### Distance to the site's neighbours and maximum gap near the Fermi level of point defects in crystals that contain sulfur

This table lists 10 point defects in crystals that contain sulfur with their distance to the site's neighbours and maximum gap near the Fermi level. All values were calculated with r2SCAN in the unnamed plane-wave code.

```
crystal     crystal structure                      defect  mean distance to neighbours (Å)  max. gap near the Fermi level (eV)
Pb6Te2Se3S               C2/m                    16.7% Cl                             3.22                               0.726
In2S3                    R-3c  Bi-doped, cell of 40 atoms                             2.78                               0.976
Zn4SeS3                 P-43m  In-doped, cell of 32 atoms                             2.63                               1.551
AlAgS2                   P3m1                    12.5% Se                             2.49                               2.033
CuSbS2                   Pnma  Mn-doped, cell of 32 atoms                             2.40                               0.777
HfSn3S8                  R-3m  Sb-doped, cell of 48 atoms                             2.87                               0.287
Cu2S                 P4_32_12                       25% P                             2.28                               0.492
Cd3Hg2SeS4              I-4m2  Al-doped, cell of 30 atoms                             2.29                               0.449
Cs4Au6S5                 P31m                    12.5% Ba                             3.93                               2.530
ZrSO                   P4/nmm  Sc-doped, cell of 24 atoms                             2.17                               1.377
```

Of all entries, Cs4Au6S5 with 12.5% Ba has the largest distance to the site's neighbours (3.93 Å) and Sc-doped ZrSO the smallest (2.17 Å). Between distance to the site's neighbours and maximum gap near the Fermi level there is no evident trend across the listed crystals.